For 6 crystals that contain zinc, the table gives band gap and effective electron mass as calculated with LDA in VASP 6.6.1. The crystal structures come from an earlier relaxation with PBE+D3(BJ). The mean atomic mass follows directly from each formula.

| crystal | structure | band gap (eV) | electron mass (mₑ) | mean atomic mass (u) |
|---|---|---|---|---|
| ZnPbTeSe | R3m | 0.5 | 0.27 | 119.79 |
| ZnAl2P2I2 | Fmm2 | 0.6 | 0.32 | 62.16 |
| ZnSnO2 | P2_1/m | 0.9 | 0.39 | 54.02 |
| ZnGeBr6 | R3 | 1.2 | 0.45 | 77.18 |
| ZnPb3O4 | I4mm | 1.6 | 0.48 | 93.87 |
| MgZnCl4 | C2/m | 4.1 | 0.42 | 38.58 |

Of all entries, ZnPb3O4 has the largest effective electron mass (0.48 mₑ) and ZnPbTeSe the smallest (0.27 mₑ). As a rule, where the band gap is larger, the effective electron mass is larger too. One exception is MgZnCl4. Its band gap is larger than that of ZnGeBr6, 4.1 eV against 1.2 eV, but its effective electron mass is smaller, 0.42 mₑ against 0.45 mₑ.